## Band gap and effective electron mass of crystals of space group Cmmm

Calculated band gap and effective electron mass are tabulated for 6 crystals of space group Cmmm. Calculations were done with PBEsol in VASP 6.6.1. The mean atomic mass is not a calculated result. It follows from the formula. Whether each of these crystals can be made is not shown by such calculations, and some are known only on paper.

| crystal | mean atomic mass (u) | band gap (eV) | electron mass (mₑ) |
|---|---|---|---|
| CaZr2PbO6 | 53 | 2.81 | 0.641 |
| ScPO4 | 23 | 1.17 | 0.517 |
| Rb2Ca2BrCl5 | 51 | 4.63 | 0.406 |
| SnSeO4 | 44 | 0.38 | 0.432 |
| Sr3Zr2TiO9 | 42 | 2.52 | 0.636 |
| Sr2OF2 | 46 | 2.79 | 0.536 |

Of all entries, Rb2Ca2BrCl5 has the largest band gap (4.63 eV) and SnSeO4 the smallest (0.38 eV). Where the band gap is larger, the mean atomic mass is usually higher as well. The trend is not followed by ScPO4 and SnSeO4. The band gap of ScPO4 is larger (1.17 eV, against 0.38 eV for SnSeO4), while the mean atomic mass of ScPO4, at 23 u, is lower than the 44 u of SnSeO4.